The Fermi velocity and mean nearest-neighbour distance of 12 crystals of three elements are listed in the table below. All values were calculated with LDA in VASP.

| crystal | mean Fermi velocity (×10⁵ m/s) | mean nearest-neighbour distance (Å) |
|---|---|---|
| TaNbN2 (P4/mmm) | 8.59 | 2.1756 |
| La2ScV (Pmm2) | 2.04 | 3.0742 |
| TiNbN2 (P3m1) | 3.07 | 1.9452 |
| AlNi2Mo (Heusler) | 3.34 | 2.5107 |
| TiTaC2 (R3m) | 4.94 | 2.0338 |
| Ga2IrRu (P4/mmm) | 6.50 | 2.5702 |
| TiZnNi2 (Heusler) | 3.49 | 2.4812 |
| ZrNbN2 (P-6m2) | 4.41 | 2.2037 |
| AuPd2Bi (Heusler) | 8.05 | 2.8229 |
| CdSiBi2 (P3m1) | 4.33 | 2.7025 |
| TiAl2Ni (P4/mmm) | 3.83 | 2.5349 |
| NiPdSi (half-Heusler) | 7.21 | 2.3758 |

The mean nearest-neighbour distance is largest for La2ScV (3.0742 Å) and smallest for TiNbN2 (1.9452 Å). Within this set, the mean nearest-neighbour distance cannot be inferred from the Fermi velocity, as no clear trend connects the two. The crystals ZrNbN2 and CdSiBi2 have nearly the same Fermi velocity (4.41 ×10⁵ m/s and 4.33 ×10⁵ m/s) but clearly different mean nearest-neighbour distances (2.2037 Å and 2.7025 Å).